Calculated values of effective electron mass and effective hole mass for crystals of space group C2/m

I ran LDA calculations in VASP 6.6.1 for 7 crystals of space group C2/m, and the table gives the effective electron mass and effective hole mass that came out of them. The crystal structures used here had already been relaxed with r2SCAN. The mean atomic mass is not a result of the calculations. It follows from the formula.

```
crystal     electron mass (mₑ)  mean atomic mass (u)  hole mass (mₑ)
TiSi3O8                  2.324                  21.7             1.4
Al4GeO8                  0.419                  23.7             4.2
Si3GeO8                  0.476                  23.7             1.2
ZrSi3O8                  1.186                  25.3             1.6
Sc4AlInN6                0.401                  33.8             0.5
InCu7O4                  0.179                  52.0             1.4
Sr2Sb2S3O2               0.351                  60.8             0.6
```

I find the largest effective electron mass for TiSi3O8, 2.324 mₑ, and the smallest for InCu7O4, 0.179 mₑ. Crystals with a larger effective electron mass mostly have a lower mean atomic mass. ZrSi3O8 and Al4GeO8 go against this: with 1.186 mₑ against 0.419 mₑ, ZrSi3O8 has the larger effective electron mass, while its mean atomic mass (25.3 u) is higher than that of Al4GeO8 (23.7 u). The 3 crystals that contain silicon have a mean effective electron mass of 1.329 mₑ, the others one of 0.338 mₑ.